Included here are 8 sheets that contain selenium, each with its energy above the bulk, mean nearest-neighbour distance and minimum direct gap. The calculations were carried out in the unnamed plane-wave code at the rVV10 level.

```
crystal	form	energy above the bulk (J/m²)	mean nearest-neighbour distance (Å)	minimum direct gap (eV)
ScSbTe2Se	2 layers	0.464	2.893	0.38
Sc4Te5Se	2 layers	0.378	2.824	0.41
Sb2Se3	single layer	0.495	2.751	0.84
GaIn5Se6	2 layers	0.331	2.648	0.82
CdSnSeS	3 layers	0.403	2.641	0.64
GaInSe2	4 layers	0.342	2.610	0.43
AlIn3Se4	single layer	0.406	2.574	1.79
Ga2TeSe	single layer	0.330	2.548	1.06
```

Crystals with a larger minimum direct gap generally have a smaller mean nearest-neighbour distance, although the pattern is not without exceptions. The trend does not hold for Sb2Se3 and GaInSe2. Although Sb2Se3 has the larger minimum direct gap of the two (0.84 eV versus 0.43 eV), its mean nearest-neighbour distance of 2.751 Å is larger than that of GaInSe2 (2.610 Å).